Calculated densities of states near the Fermi level of crystals that contain zirconium

For 6 crystals that contain zirconium we ran rSCAN calculations in VASP. The table shows the resulting densities of states near the Fermi level. Structure relaxation was done beforehand, using LDA. The mean atomic mass does not come out of the calculations but follows from the chemical formula.

| crystal | structure | mean atomic mass (u) | DOS within 0.2 eV of the Fermi level (states/eV per atom) |
|---|---|---|---|
| Zr3HfC2N2 | Cm | 63 | 0.23 |
| Zr5CN4 | R-3m | 52 | 0.29 |
| ZrTiNi2Si4 | Pm | 46 | 0.30 |
| ZrHf2TiN4 | Cm | 69 | 0.35 |
| BaZrGe2 | Pmn2_1 | 93 | 0.54 |
| Zr3Ti3Hg2 | R32 | 102 | 0.68 |

- Zr3Ti3Hg2 comes out on top in density of states near the Fermi level, at 0.68 states/eV per atom, while Zr3HfC2N2 sits at the bottom with 0.23 states/eV per atom.
- If you compare pairs of crystals, the one with the higher density of states near the Fermi level mostly also has the higher mean atomic mass.
- The tendency does not hold for ZrTiNi2Si4 and Zr3HfC2N2. The density of states near the Fermi level of ZrTiNi2Si4 is 0.30 states/eV per atom and that of Zr3HfC2N2 is 0.23 states/eV per atom, but the mean atomic mass of ZrTiNi2Si4 (46 u) is lower than that of Zr3HfC2N2 (63 u).
- The mean density of states near the Fermi level is 0.29 states/eV per atom for the 3 crystals that contain nitrogen and 0.51 states/eV per atom for all others.